**Bulk modulus, density and shear modulus of crystals that contain niobium**

The values below are calculated, not measured. They give the bulk modulus, density and shear modulus of 13 crystals that contain niobium, from WC runs in SIESTA.

```json
[
  {"crystal": "Li2NbF6", "structure": "P-31m", "bulk modulus (GPa)": 58, "density (g/cm³)": 3.7, "shear modulus (GPa)": 34.27},
  {"crystal": "LiNbO3", "structure": "R3c", "bulk modulus (GPa)": 115, "density (g/cm³)": 4.6, "shear modulus (GPa)": 66.39},
  {"crystal": "TaNbP2O10", "structure": "P4mm", "bulk modulus (GPa)": 144, "density (g/cm³)": 4.9, "shear modulus (GPa)": 70.05},
  {"crystal": "NbSi2", "structure": "I4/mmm", "bulk modulus (GPa)": 179, "density (g/cm³)": 5.7, "shear modulus (GPa)": 136.33},
  {"crystal": "NbFeSb", "structure": "half-Heusler", "bulk modulus (GPa)": 182, "density (g/cm³)": 8.7, "shear modulus (GPa)": 83.53},
  {"crystal": "TaNbAl2O8", "structure": "Cm", "bulk modulus (GPa)": 185, "density (g/cm³)": 5.3, "shear modulus (GPa)": 78.67},
  {"crystal": "NbH2", "structure": "fluorite", "bulk modulus (GPa)": 194, "density (g/cm³)": 6.8, "shear modulus (GPa)": 85.26},
  {"crystal": "NbP", "structure": "I4_1md", "bulk modulus (GPa)": 201, "density (g/cm³)": 6.5, "shear modulus (GPa)": 112.78},
  {"crystal": "NbWSi", "structure": "P-62m", "bulk modulus (GPa)": 244, "density (g/cm³)": 11.0, "shear modulus (GPa)": 121.60},
  {"crystal": "ScNbB4", "structure": "P6/mmm", "bulk modulus (GPa)": 248, "density (g/cm³)": 5.3, "shear modulus (GPa)": 244.44},
  {"crystal": "NbW", "structure": "CsCl type", "bulk modulus (GPa)": 253, "density (g/cm³)": 13.8, "shear modulus (GPa)": 86.72},
  {"crystal": "NbW", "structure": "Cmmm", "bulk modulus (GPa)": 256, "density (g/cm³)": 13.9, "shear modulus (GPa)": 86.76},
  {"crystal": "NbC", "structure": "rock salt", "bulk modulus (GPa)": 321, "density (g/cm³)": 7.8, "shear modulus (GPa)": 212.60}
]
```

In most cases, a crystal with a higher shear modulus also has a higher bulk modulus. This is a tendency, not a law. NbW (CsCl type) and NbSi2 are a counterexample. With 136.33 GPa against 86.72 GPa, NbSi2 has the higher shear modulus. But its bulk modulus is lower: 179 GPa, against 253 GPa for NbW (CsCl type). The shear modulus ranges from 34.27 GPa for Li2NbF6 to 244.44 GPa for ScNbB4.